For 11 silicon vacancies, we calculate the density of states near the Fermi level and outward shift of the neighbours with r2SCAN, running the calculations in the unnamed code, and collect the results in the table below.

```json
[
  {"crystal": "SiGe6Sn", "crystal structure": "R3m", "defect": "Si vacancy, cell of 31 atoms", "DOS within 0.4 eV of the Fermi level (states/eV per atom)": 0.133, "mean outward shift of neighbours (Å)": -0.219},
  {"crystal": "Si2Pb3C", "crystal structure": "I-4m2", "defect": "Si vacancy, cell of 29 atoms", "DOS within 0.4 eV of the Fermi level (states/eV per atom)": 0.248, "mean outward shift of neighbours (Å)": -0.348},
  {"crystal": "CoNi3Si8", "crystal structure": "Cmmm", "defect": "Si vacancy (next to 2 Co, 2 Ni and 6 Si), cell of 23 atoms", "DOS within 0.4 eV of the Fermi level (states/eV per atom)": 0.241, "mean outward shift of neighbours (Å)": -0.002},
  {"crystal": "Si3GeSnC3", "crystal structure": "R3m", "defect": "Si vacancy (site 3 of 3), cell of 31 atoms", "DOS within 0.4 eV of the Fermi level (states/eV per atom)": 0.137, "mean outward shift of neighbours (Å)": 0.094},
  {"crystal": "LaIrSi3", "crystal structure": "I4mm", "defect": "Si vacancy (5-fold site), cell of 44 atoms", "DOS within 0.4 eV of the Fermi level (states/eV per atom)": 0.306, "mean outward shift of neighbours (Å)": 0.172},
  {"crystal": "TiSi", "crystal structure": "Pnma", "defect": "Si vacancy, cell of 31 atoms", "DOS within 0.4 eV of the Fermi level (states/eV per atom)": 0.524, "mean outward shift of neighbours (Å)": -0.015},
  {"crystal": "ThSiS", "crystal structure": "I4/mmm", "defect": "Si vacancy, cell of 29 atoms", "DOS within 0.4 eV of the Fermi level (states/eV per atom)": 0.244, "mean outward shift of neighbours (Å)": 0.064},
  {"crystal": "ZrTi3Si8", "crystal structure": "Amm2", "defect": "Si vacancy (next to 2 Si, 4 Ti and 2 Zr), cell of 35 atoms", "DOS within 0.4 eV of the Fermi level (states/eV per atom)": 0.285, "mean outward shift of neighbours (Å)": -0.063},
  {"crystal": "Sc4Ir7Si6", "crystal structure": "Im-3m", "defect": "Si vacancy, cell of 33 atoms", "DOS within 0.4 eV of the Fermi level (states/eV per atom)": 0.476, "mean outward shift of neighbours (Å)": 0.035},
  {"crystal": "ThSi2", "crystal structure": "I4_1/amd", "defect": "Si vacancy, cell of 29 atoms", "DOS within 0.4 eV of the Fermi level (states/eV per atom)": 0.623, "mean outward shift of neighbours (Å)": -0.151},
  {"crystal": "Ti2NiPtSi2", "crystal structure": "Pmn2_1", "defect": "Si vacancy (next to 3 Ni, 1 Pt and 5 Ti), cell of 23 atoms", "DOS within 0.4 eV of the Fermi level (states/eV per atom)": 0.602, "mean outward shift of neighbours (Å)": -0.064}
]
```

No crystal here has an outward shift of the neighbours above that of the Si vacancy in LaIrSi3, 0.172 Å, and none falls below that of the Si vacancy in Si2Pb3C, -0.348 Å. The densities of states near the Fermi level scatter without a clear trend when we order the crystals by outward shift of the neighbours. Compare the Si vacancy in ZrTi3Si8 and the Si vacancy in Ti2NiPtSi2: almost equal in outward shift of the neighbours (-0.063 Å and -0.064 Å), they part ways in density of states near the Fermi level (0.285 states/eV per atom and 0.602 states/eV per atom).